Results for crystals that contain nitrogen: volume per atom and density

For 8 crystals that contain nitrogen, the volume per atom and density were computed with UPET 0.3.1 using PET-OMat-S. The values are collected in the table below. Unlike the other columns, the mean atomic mass requires no calculation, since it is fixed by the formula.

| crystal | structure | volume per atom (Å³) | density (g/cm³) | mean atomic mass (u) |
|---|---|---|---|---|
| Fe7CoN2 | P4/mmm | 10.8 | 7.32 | 48 |
| Mn9Cu3C2N | P-3m1 | 11.3 | 7.08 | 48 |
| Hf2GeSn3N8 | Pm | 16.3 | 6.55 | 64 |
| ZrCr2CN2 | I4mm | 10.3 | 6.33 | 39 |
| Sc2GaInN4 | I-4m2 | 11.6 | 5.92 | 41 |
| Al3InN4 | I4/mmm | 9.7 | 5.38 | 31 |
| Y2GaBN4 | Cm | 16.3 | 4.00 | 39 |
| Al5BN6 | R3 | 9.8 | 3.26 | 19 |

A higher mean atomic mass generally goes along with a larger volume per atom in this table. The tendency is not without exceptions. Thus Fe7CoN2 has a higher mean atomic mass than Y2GaBN4 (48 u against 39 u), yet its volume per atom is smaller: 10.8 Å³ compared with 16.3 Å³.